The following table gives volume per atom and density for 12 crystals that contain iron, as calculated by UPET at the PET-OMat-S level. Mean atomic mass is derived from the formula, not from the calculations.

| crystal | structure | volume per atom (Å³) | density (g/cm³) | mean atomic mass (u) |
|---|---|---|---|---|
| LaCeFe2Ge2 | P4mm | 20.15 | 7.36 | 89.3 |
| FePt3 | Cmmm | 14.90 | 17.87 | 160.3 |
| TiFeS2 | P-3m1 | 14.42 | 4.83 | 42.0 |
| MnFeCo3Pt3 | Pmmm | 12.72 | 14.24 | 109.1 |
| Fe4Co5NiRu2 | I4/mmm | 11.63 | 9.27 | 64.9 |
| FeCo | P4/mmm | 11.33 | 8.41 | 57.4 |
| MnFe5 | P2/m | 11.24 | 8.23 | 55.7 |
| GaFe2O4 | spinel | 10.73 | 5.43 | 35.1 |
| MnFe3N | Pm-3m | 10.72 | 7.33 | 47.3 |
| GaFeO3 | R-3 | 10.32 | 5.59 | 34.7 |
| FeCoNi2B4 | Pmm2 | 7.93 | 7.21 | 34.4 |
| CrFeB8 | P2/m | 7.25 | 4.45 | 19.4 |

Density ranges from 4.45 g/cm³ for CrFeB8 to 17.87 g/cm³ for FePt3. In most cases, the higher the density, the higher the mean atomic mass. The tendency does not hold for FeCoNi2B4 compared with TiFeS2. Although FeCoNi2B4 has the higher density (7.21 g/cm³, against 4.83 g/cm³ for TiFeS2), its mean atomic mass of 34.4 u is lower than the 42.0 u of TiFeS2. Density is lower for TiFeS2 than for FeCoNi2B4. The atoms of TiFeS2 are heavier, so this is due to their larger volume per atom: 14.42 Å³ against 7.93 Å³.